**Maximum atomic spin moments for a set of crystals of three elements**

The maximum atomic spin moments given here for 8 crystals of three elements came from WC calculations run in GPAW 26.7.0. The crystal structures had been relaxed with r2SCAN before these calculations. Mean atomic masses were taken from the formulas, not from the calculations.

\begin{tabular}{lrrr}
\hline
crystal & structure & mean atomic mass (u) & max. spin moment of an atom (μB) \\
\hline
Cs2MnTe2 & Ibam & 115.2 & 4.128 \\
Fe3Ni3Pt2 & P-4m2 & 91.7 & 2.823 \\
Y3TiO6 & P-62m & 41.1 & 0.498 \\
GeFe2O4 & spinel & 35.5 & 3.482 \\
TiFe2O4 & spinel & 31.9 & 3.478 \\
NaNiO2 & C2/m & 28.4 & 0.727 \\
TiV3O8 & Cm & 27.4 & 1.101 \\
FeHO2 & Cmcm & 22.2 & 3.579 \\
\hline
\end{tabular}

The maximum atomic spin moment ranged from 0.498 μB for Y3TiO6 to 4.128 μB for Cs2MnTe2. The mean atomic mass and the maximum atomic spin moment showed no clear relation in this table.